## Point defects in crystals that contain sulfur: maximum atomic spin moment and maximum gap near the Fermi level

Take 10 point defects in crystals that contain sulfur. Their maximum atomic spin moment and maximum gap near the Fermi level were worked out with PBEsol in VASP, and that is what the table shows.

```
crystal	crystal structure	defect	max. spin moment of an atom (μB)	max. gap near the Fermi level (eV)
K2MnS2	Ibam	25% Ba	3.79	0.4
NaCrS2	R-3m	Cl-doped, −3% biaxial strain in the (0001) plane, cell of 28 atoms	2.73	0.5
KLuS2	C2/m	Bi-doped, −1.5% biaxial strain in the (10-10) plane, cell of 36 atoms	0.32	0.9
MoSeS	–	N-doped, sheet, cell of 36 atoms	0.18	0.9
SnS2	–	P-doped, sheet, cell of 36 atoms	0.29	1.0
K3Na3B2S6	P-1	Sb-doped, cell of 28 atoms	0.29	1.2
Zn3CdS4	P-43m	Sb-doped, cell of 32 atoms	0.18	1.2
HfZnCu2S4	I-4	Zn-on-Hf antisite, cell of 32 atoms	0.00	1.4
MgZn4S5	R3m	6.67% P	0.27	1.7
Na2S	antifluorite	Na vacancy, cell of 47 atoms	0.07	2.4
```

- If you run down the column, the Na vacancy in Na2S has the largest maximum gap near the Fermi level at 2.4 eV, and K2MnS2 with 25% Ba has the smallest at 0.4 eV.
- If you sort by maximum atomic spin moment, the maximum gaps near the Fermi level tend to drop as you go, so a larger maximum atomic spin moment mostly goes with a smaller maximum gap near the Fermi level.
- The tendency does not hold for every pair. Sb-doped K3Na3B2S6 has the larger maximum atomic spin moment (0.29 μB against 0.18 μB for N-doped MoSeS), yet its maximum gap near the Fermi level of 1.2 eV is larger than that of N-doped MoSeS, at 0.9 eV.